**Band gap and surface energy for a set of films that contain titanium**

For 7 films that contain titanium I calculated the band gap and surface energy with r2SCAN+rVV10, running the calculations in the unnamed plane-wave code. The table lists the results.

| crystal | crystal structure | film | band gap (eV) | surface energy (J/m²) |
|---|---|---|---|---|
| TiGeO4(100) | Cmmm | 6.4 Å | 3.2 | 0.79 |
| ZrTiO4(100) | Pmma | 9.7 Å | 2.6 | 1.10 |
| MgTiO3(0001) | R-3 | 9.2 Å | 4.1 | 1.40 |
| Ti2In5(100) | P4/mbm | 5.0 Å | 0.0 | 1.44 |
| Hf2TiC3(001) | I4/mmm | 13.5 Å | 0.0 | 2.00 |
| TiNiGe(110) | half-Heusler | 5.9 Å | 0.0 | 2.64 |
| TiSi(100) | Pnma | 16.3 Å | 0.0 | 2.72 |

The band gap and the surface energy tend to run against each other: where the band gap is larger, the surface energy is mostly lower. Against this tendency, the surface energy of MgTiO3(0001) (1.40 J/m²) is higher than that of TiGeO4(100) (0.79 J/m²), although MgTiO3(0001) has a larger band gap (4.1 eV against 3.2 eV). The surface energy ranges from 0.79 J/m² for TiGeO4(100) up to 2.72 J/m² for TiSi(100). The mean surface energy comes to 1.10 J/m² over the 3 crystals that contain oxygen, and to 2.20 J/m² over all others.